### Density of states near the Fermi level and net spin moment per atom across a set of crystals that contain oxygen

Each row of the table belongs to one of 16 crystals that contain oxygen and gives density of states near the Fermi level and net spin moment per atom, calculated with r2SCAN in the unnamed plane-wave code. The crystal structures were relaxed beforehand with another method, PBEsol.

```
crystal,structure,DOS within 0.2 eV of the Fermi level (states/eV per atom),net moment per atom (μB)
CaFeSO,P6_3mc,0.4,1.00
Ba2MnFeO6,P4/mmm,0.1,0.70
FeHgPb2O4,P4/mmm,0.1,0.44
BaRuO3,cubic perovskite,0.3,0.43
La2ScFeO6,P4/mmm,0.2,0.43
RuPbO3,cubic perovskite,0.3,0.41
VO2,rutile,0.4,0.33
TaVO4,Cmmm,0.3,0.33
NbVO4,I-4m2,0.3,0.33
NbVO4,Cmmm,0.4,0.32
Ba2VCrO6,P4/mmm,0.3,0.30
Sr2CrO4,I4/mmm,0.4,0.29
CoHgPb2O4,P4/mmm,0.4,0.25
Sr2ZrRuO6,P4/mmm,0.2,0.20
Sr2TiRuO6,I4/m,0.2,0.20
SrHfTi2O6,R32,0.3,0.19
```

In this table the net spin moment per atom and the density of states near the Fermi level show no clear relation. With 1.00 μB, CaFeSO has the largest net spin moment per atom in the table, while SrHfTi2O6 has the smallest, 0.19 μB.